For 10 crystals of two elements, the densities of states near the Fermi level were calculated at the LDA level using GPAW 26.7.0. The results are collected in the following table. Before the calculations, each structure was relaxed using r2SCAN. The mean atomic mass follows from the formula alone and is not computed.

| crystal | DOS within 0.2 eV of the Fermi level (states/eV per atom) | mean atomic mass (u) |
|---|---|---|
| Hf2Rh (I4/mcm) | 1.2 | 153 |
| RuMo3 (P2_1/m) | 1.0 | 97 |
| Ag3Mo5 (C2/m) | 0.9 | 100 |
| NbMo3 (P2_1/m) | 0.8 | 95 |
| AuSn4 (I4_1/a) | 0.5 | 134 |
| GaMo3 (Pm-3n) | 0.5 | 89 |
| IrO2 (fluorite) | 0.5 | 75 |
| Al2Ni (CdI2 type) | 0.4 | 38 |
| NiSi (P2_13) | 0.3 | 43 |
| Si3C (R3m) | 0.2 | 24 |

A higher mean atomic mass mostly goes with a higher density of states near the Fermi level in this table. An exception: AuSn4 has a higher mean atomic mass than RuMo3 (134 u and 97 u), but the density of states near the Fermi level of AuSn4, 0.5 states/eV per atom, is lower than that of RuMo3, 1.0 states/eV per atom. Of all entries, Hf2Rh has the highest density of states near the Fermi level (1.2 states/eV per atom) and Si3C the lowest (0.2 states/eV per atom). The mean density of states near the Fermi level is 0.8 states/eV per atom over the 4 crystals that contain molybdenum and 0.5 states/eV per atom over the rest.